Values of lattice parameter c, band gap and mean nearest-neighbour distance for crystals of space group P2/m that contain selenium

This table lists the lattice parameter c, band gap and mean nearest-neighbour distance of 7 crystals of space group P2/m that contain selenium, calculated with r2SCAN in GPAW 26.7.0.

```
crystal        c (Å)  band gap (eV)  mean nearest-neighbour distance (Å)
CaY2Se4        7.184          1.543                               2.8590
NaSbTeSe       7.764          0.742                               2.9992
MnGaSe2I       8.012          0.694                               2.6108
SnPb5Se6      10.643          0.254                               3.0580
GaInTeSe      10.296          0.000                               2.8800
Ge2Sn4Te3Se3  10.535          0.000                               3.0051
Sn3Pb5Se8      9.642          0.000                               3.0216
```

For the 3 crystals that contain tin, the mean band gap comes to 0.085 eV. The remaining crystals average 0.745 eV. Crystals with a larger band gap tend to have a smaller lattice parameter c. SnPb5Se6 doesn't follow this tendency: its band gap is larger than that of GaInTeSe (0.254 eV against 0.000 eV), yet its lattice parameter c is larger (10.643 Å against 10.296 Å).